# Bulk modulus and elastic constant C33 for a set of crystals that contain yttrium

The bulk modulus and elastic constant C33 of 17 crystals that contain yttrium were calculated with VASP at the PBEsol level and are collected in the table.

| crystal | bulk modulus (GPa) | C33 (GPa) |
|---|---|---|
| YCdPt (I4mm) | 102.24 | 145 |
| Y2Sc2O (P4/mmm) | 74.61 | 152 |
| YPS4 (I-4) | 30.34 | 36 |
| Y2ScAlN4 (P-42m) | 137.81 | 142 |
| YAsO4 (I4_1/amd) | 136.67 | 319 |
| LiYTe2 (R-3m) | 36.35 | 57 |
| Y4As2S3 (P-6m2) | 69.13 | 132 |
| Y2Sc3N5 (I4/mmm) | 188.70 | 383 |
| YAl2InN4 (I-4) | 156.52 | 165 |
| RbYO2 (R-3m) | 87.36 | 155 |
| YbYAl2O6 (P-3m1) | 190.59 | 289 |
| YNb (WC type) | 87.49 | 175 |
| CsYS2 (R-3m) | 45.78 | 92 |
| Y2S3 (P-3m1) | 72.62 | 85 |
| YGa2 (P6/mmm) | 81.20 | 96 |
| YNbSN2 (P-6m2) | 160.59 | 234 |
| Y3ZrB8 (P6/mmm) | 188.80 | 364 |

At the top end, YbYAl2O6 reaches a bulk modulus of 190.59 GPa, and at the bottom end YPS4 has 30.34 GPa. The elastic constant C33 generally follows the bulk modulus: where one is higher, the other is usually higher. One exception is Y2ScAlN4, whose bulk modulus of 137.81 GPa is higher than the 87.36 GPa of RbYO2, whilst its elastic constant C33, 142 GPa, is lower than 155 GPa. The 4 crystals that contain nitrogen have a mean bulk modulus of 160.91 GPa, against 92.55 GPa for the rest. For Y2ScAlN4 and YAsO4 the bulk modulus is almost equal (137.81 GPa, 136.67 GPa), whereas the elastic constant C33 is 142 GPa for one and 319 GPa for the other.